The table below lists 11 point defects in crystals that contain tantalum. For each crystal it gives the change in volume per atom and distance to the site's neighbours. All values were calculated with PBEsol in VASP 6.6.1.

| crystal | crystal structure | defect | change in volume (%) | mean distance to neighbours (Å) |
|---|---|---|---|---|
| Ti3TaSi4 | Pmmm | Sc-doped, cell of 32 atoms | 1.1 | 2.81 |
| TaAgS3 | Pnma | 25% Ca | 4.9 | 2.73 |
| TaCo2Rh | P4/mmm | 25% Ni | -1.6 | 2.56 |
| TiTaCN | R3m | 25% O | 0.7 | 2.27 |
| TaNbSb2 | Imm2 | 5.56% Se | -0.9 | 2.68 |
| HfTa2C3 | Immm | 6.67% B | 0.6 | 2.27 |
| Ta8N5 | P4/mmm | 12.5% Sb | 4.0 | 2.24 |
| TaNbN | P3m1 | V-doped, cell of 27 atoms | -1.0 | 2.04 |
| Ta2Nb3VN6 | P3m1 | 16.7% O | 1.4 | 2.26 |
| TaNbP2 | Pmm2 | 25% S | -0.8 | 2.51 |
| TaRuSb | half-Heusler | V-doped, cell of 24 atoms | -0.8 | 2.63 |

Which crystal has the largest distance to the site's neighbours? The answer is Sc-doped Ti3TaSi4, with 2.81 Å. The smallest distance to the site's neighbours is found for V-doped TaNbN, with 2.04 Å. We looked for a connection between the distance to the site's neighbours and the change in volume per atom. In this table, none is clearly visible. Let us compare averages. The 4 crystals that contain nitrogen have a mean distance to the site's neighbours of 2.20 Å. The rest have a mean distance to the site's neighbours of 2.60 Å.